Crystals that contain vanadium: density, volume per atom and minimum direct gap

For 7 crystals that contain vanadium, density, volume per atom and minimum direct gap were computed at the r2SCAN+SOC level using the unnamed plane-wave code and are summarized in the table. Unlike the other columns, the mean atomic mass follows from the chemical formula rather than from calculation.

```json
[
  {"crystal": "Na3VO4", "structure": "I-42m", "density (g/cm³)": 2.6, "mean atomic mass (u)": 23, "volume per atom (Å³)": 14.7, "minimum direct gap (eV)": 4.50},
  {"crystal": "K3VO4", "structure": "I-42m", "density (g/cm³)": 2.4, "mean atomic mass (u)": 29, "volume per atom (Å³)": 20.1, "minimum direct gap (eV)": 4.20},
  {"crystal": "Na3VTe4", "structure": "P-43m", "density (g/cm³)": 2.4, "mean atomic mass (u)": 79, "volume per atom (Å³)": 53.5, "minimum direct gap (eV)": 1.33},
  {"crystal": "Li3VTe4", "structure": "P-43m", "density (g/cm³)": 3.4, "mean atomic mass (u)": 73, "volume per atom (Å³)": 35.6, "minimum direct gap (eV)": 1.30},
  {"crystal": "VAg3O4", "structure": "I-42m", "density (g/cm³)": 6.0, "mean atomic mass (u)": 55, "volume per atom (Å³)": 15.2, "minimum direct gap (eV)": 1.09},
  {"crystal": "VAg3Te4", "structure": "P-43m", "density (g/cm³)": 5.6, "mean atomic mass (u)": 111, "volume per atom (Å³)": 32.8, "minimum direct gap (eV)": 0.84},
  {"crystal": "VCu3O4", "structure": "I-42m", "density (g/cm³)": 5.5, "mean atomic mass (u)": 38, "volume per atom (Å³)": 11.5, "minimum direct gap (eV)": 0.54}
]
```

The volume per atom ranges from 11.5 Å³ for VCu3O4 to 53.5 Å³ for Na3VTe4. Crystals with a higher mean atomic mass tend to have a larger volume per atom.

VAg3O4 deviates from this trend: its mean atomic mass (55 u) exceeds that of K3VO4 (29 u), yet its volume per atom (15.2 Å³) is smaller than that of K3VO4 (20.1 Å³). Averaged over the 3 crystals that contain tellurium, the volume per atom is 40.6 Å³. The other crystals average 15.4 Å³.